### Calculated minimum direct gap and electron affinity of films with (111) faces

The table lists the minimum direct gap and electron affinity of 7 films with (111) faces, calculated with PBE+D3(BJ) in CP2K.

\begin{tabular}{lrrrr}
\hline
crystal & crystal structure & film & minimum direct gap (eV) & electron affinity (eV) \\
\hline
Ge3F(111) & – & 10 Å, H-capped, F at the surface & 0.26 & 7.0 \\
Ge3Cl(111) & – & 10 Å, H-capped, Cl at the surface & 0.33 & 5.6 \\
Ge3Br(111) & – & 10 Å, H-capped, Br at the surface & 0.20 & 5.3 \\
CeO2(111) & fluorite & 9.5 Å & 1.93 & 4.5 \\
Ge3H(111) & – & 10 Å, H-capped, H at the surface & 0.51 & 3.9 \\
Mg2Sn(111) & antifluorite & 3.9 Å & 0.72 & 3.4 \\
Rb2Se(111) & antifluorite & 18.4 Å & 1.89 & 1.2 \\
\hline
\end{tabular}

In most cases, the crystal with the larger minimum direct gap has the smaller electron affinity. This does not hold for CeO2(111) and Mg2Sn(111). The minimum direct gap of CeO2(111), 1.93 eV, exceeds the 0.72 eV of Mg2Sn(111), but the electron affinity of CeO2(111) is larger: 4.5 eV against 3.4 eV. Range of the electron affinity: from 1.2 eV for Rb2Se(111) to 7.0 eV for Ge3F(111). For the 4 crystals that contain germanium, the electron affinity averages 5.5 eV. For the remaining crystals it averages 3.0 eV.